**Table of density and volume per atom, crystals that contain caesium**

For 11 crystals that contain caesium, density and volume per atom were computed. The method was MACE-MPA-0, and the program was MACE. The table shows the results. The mean atomic mass is not a calculated result. It follows from the formula.

| crystal | structure | density (g/cm³) | mean atomic mass (u) | volume per atom (Å³) |
|---|---|---|---|---|
| CsLiZnF4 | P4/mmm | 3.90 | 40.2 | 17.12 |
| CsO2 | I4/mmm | 3.74 | 55.0 | 24.40 |
| Cs3TaO8 | I-42m | 4.90 | 59.0 | 19.98 |
| Cs2NaCuO2 | C2/m | 3.44 | 64.1 | 30.89 |
| CsHf2InO6 | P4/mmm | 8.01 | 70.1 | 14.52 |
| CsGaSeO | Pmm2 | 4.72 | 74.4 | 26.18 |
| CsLaO2 | P6_3/mmc | 5.82 | 76.0 | 21.65 |
| Cs3BiCl6 | Fm-3m | 3.18 | 82.0 | 42.85 |
| CsAgO | Cmcm | 4.63 | 85.6 | 30.72 |
| Cs2Rb2Br2O | I4/mmm | 3.50 | 87.5 | 41.50 |
| CsAu3Se2 | P-3m1 | 7.19 | 147.0 | 33.95 |

The volume per atom is largest for Cs3BiCl6 (42.85 Å³) and smallest for CsHf2InO6 (14.52 Å³). Sorted by mean atomic mass, the crystals show a mostly rising volume per atom. A crystal with a higher mean atomic mass usually has a larger volume per atom. Compare CsHf2InO6 and CsO2. For CsHf2InO6, the mean atomic mass is 70.1 u, for CsO2 it is 55.0 u. So the mean atomic mass of CsHf2InO6 is higher. But the volume per atom of CsHf2InO6, 14.52 Å³, is smaller than that of CsO2, 24.40 Å³. A further exception follows. CsLaO2 has a higher mean atomic mass than Cs2NaCuO2 (76.0 u against 64.1 u). Its volume per atom is smaller (21.65 Å³ against 30.89 Å³).